## The bulk modulus, volume per atom and band gap of crystals that contain sulfur

This table gives the bulk modulus, volume per atom and band gap of 14 crystals that contain sulfur. The figures were calculated, using PBEsol within VASP 6.6.1.

| crystal | structure | bulk modulus (GPa) | volume per atom (Å³) | band gap (eV) |
|---|---|---|---|---|
| Al2TeS | P4/mmm | 67.29 | 21.03 | 0.000 |
| CuS | zinc blende | 96.96 | 16.87 | 0.000 |
| Ag2PbS2 | P-3m1 | 70.85 | 21.28 | 0.162 |
| GeSn2Te2S | P3m1 | 45.07 | 26.89 | 0.166 |
| FeSeS | P2_12_12 | 150.57 | 14.51 | 0.439 |
| LiSbS2 | P-3m1 | 47.09 | 20.04 | 0.930 |
| MgHgS2 | P-4m2 | 58.67 | 23.91 | 1.077 |
| Al2In2SeS3 | Pm | 31.95 | 22.17 | 1.336 |
| ScAlCuAgS4 | I-4 | 77.74 | 20.39 | 1.544 |
| Ga4SeS3 | Pm | 22.43 | 22.77 | 1.683 |
| Rb2S | antifluorite | 17.63 | 37.73 | 1.995 |
| Ca4SeS3 | Pm-3m | 58.75 | 23.17 | 2.080 |
| Li2NbAgS4 | P-42m | 15.57 | 26.60 | 2.082 |
| SrCa2S3 | P-3m1 | 58.50 | 23.80 | 2.166 |

For the bulk modulus, the extremes are FeSeS (150.57 GPa) and Li2NbAgS4 (15.57 GPa), the former being the highest and the latter the lowest. The bulk modulus and the volume per atom tend to move in opposite directions: a higher bulk modulus mostly goes with a smaller volume per atom. Compare MgHgS2 with Al2In2SeS3. The bulk modulus is 58.67 GPa for MgHgS2 and 31.95 GPa for Al2In2SeS3, so MgHgS2 has the higher bulk modulus, but its volume per atom is larger: 23.91 Å³ against 22.17 Å³.